I ran PBEsol calculations in the unnamed code for 11 films with (11-20) faces that contain arsenic, and the table collects the resulting band gap, mean nearest-neighbour distance and work function.

```
crystal,crystal structure,film,band gap (eV),mean nearest-neighbour distance (Å),work function (eV)
InBiSbAs(11-20),R3m,6.2 Å,0.0,2.8300,4.1
Ta2AsP(11-20),P-6m2,5.0 Å,0.0,2.5261,4.5
SrPdAs(11-20),P6_3/mmc,6.4 Å,0.0,2.6644,3.6
Al4SbAsP2(11-20),R3m,6.0 Å,0.0,2.3971,5.2
MgSnAs2(11-20),R3m,6.4 Å,0.0,2.5526,5.0
Ba2CoPdAs2(11-20),–,"9 Å, Co at the surface",0.0,2.6248,3.1
Hf2AsP(11-20),P6_3/mmc,3.7 Å,0.0,2.5308,4.7
AlB2AsP2(11-20),P3m1,5.0 Å,0.0,2.0389,5.3
Hf4BiAsP2(11-20),P-6m2,3.7 Å,0.0,2.5781,4.6
TiAs(11-20),P6_3/mmc,3.6 Å,0.0,2.4767,4.9
CeNiAs(11-20),P6_3/mmc,4.0 Å,0.0,2.4622,3.7
```

As a rule of thumb, the mean nearest-neighbour distance and the work function pull in opposite directions here: where the mean nearest-neighbour distance is larger, the work function tends to be smaller. The rule does not hold for MgSnAs2(11-20) compared with CeNiAs(11-20). Its mean nearest-neighbour distance is larger (2.5526 Å versus 2.4622 Å), but its work function is larger (5.0 eV versus 3.7 eV). Likewise, InBiSbAs(11-20) has a larger mean nearest-neighbour distance than Ba2CoPdAs2(11-20) (2.8300 Å and 2.6248 Å), while the work function of InBiSbAs(11-20), 4.1 eV, is larger than the 3.1 eV of Ba2CoPdAs2(11-20). For TiAs(11-20) and CeNiAs(11-20), the mean nearest-neighbour distances of 2.4767 Å and 2.4622 Å are practically the same, while the work functions of 4.9 eV and 3.7 eV differ clearly.